For 15 crystals that contain germanium, the table gives density, mean nearest-neighbour distance and minimum direct gap as calculated with r2SCAN+rVV10 in the unnamed code. The mean atomic mass needs no calculation beyond the formula.

\begin{tabular}{lrrrrr}
\hline
crystal & structure & density (g/cm³) & mean nearest-neighbour distance (Å) & minimum direct gap (eV) & mean atomic mass (u) \\
\hline
Lu2Ge2O7 & Fd-3m & 8.6 & 1.955 & 4.5 & 55.20 \\
SiGePb2N4 & P3m1 & 7.5 & 1.922 & 1.9 & 71.39 \\
HgGeS & P3m1 & 6.8 & 2.747 & 1.5 & 101.76 \\
Cd2SiGeO6 & R3 & 6.5 & 1.887 & 2.9 & 42.15 \\
SiGeSn2O8 & P2 & 6.5 & 1.843 & 3.0 & 38.84 \\
Ge2Sb2Te5 & P-3m1 & 6.3 & 2.977 & 0.3 & 114.09 \\
Ge3Sn5O8 & Imm2 & 6.1 & 2.106 & 0.7 & 58.71 \\
SrGeO3 & R32 & 5.5 & 2.019 & 2.3 & 41.65 \\
Sc2Ge2Te4Se & Cm & 5.5 & 2.749 & 1.2 & 91.62 \\
Cs2GePbI6 & Fm-3m & 4.9 & 3.227 & 1.0 & 130.71 \\
SiGeSn & C2/m & 4.8 & 2.464 & 0.5 & 73.14 \\
GeSnI2Br2 & P2/m & 4.8 & 2.925 & 1.9 & 100.82 \\
GeSnS2 & P4mm & 4.5 & 2.586 & 0.6 & 63.86 \\
Sc2Ge2O5 & P-3m1 & 4.5 & 2.191 & 1.1 & 35.02 \\
Si5Ge & P3m1 & 2.9 & 2.358 & 1.8 & 35.51 \\
\hline
\end{tabular}

- The mean nearest-neighbour distance is largest for Cs2GePbI6 and smallest for SiGeSn2O8, at 3.227 Å and 1.843 Å.
- In most cases, the crystals with the larger mean nearest-neighbour distance also have the higher mean atomic mass.
- Si5Ge and SiGePb2N4 run against this: Si5Ge has the larger mean nearest-neighbour distance (2.358 Å against 1.922 Å), yet its mean atomic mass is lower (35.51 u against 71.39 u).
- The tendency also fails for Sc2Ge2O5 and Cd2SiGeO6: with 2.191 Å against 1.887 Å, Sc2Ge2O5 has a larger mean nearest-neighbour distance, while its mean atomic mass of 35.02 u is lower than Cd2SiGeO6's 42.15 u.

Whether each of these crystals can actually be made is not shown by such calculations, and some are known only on paper.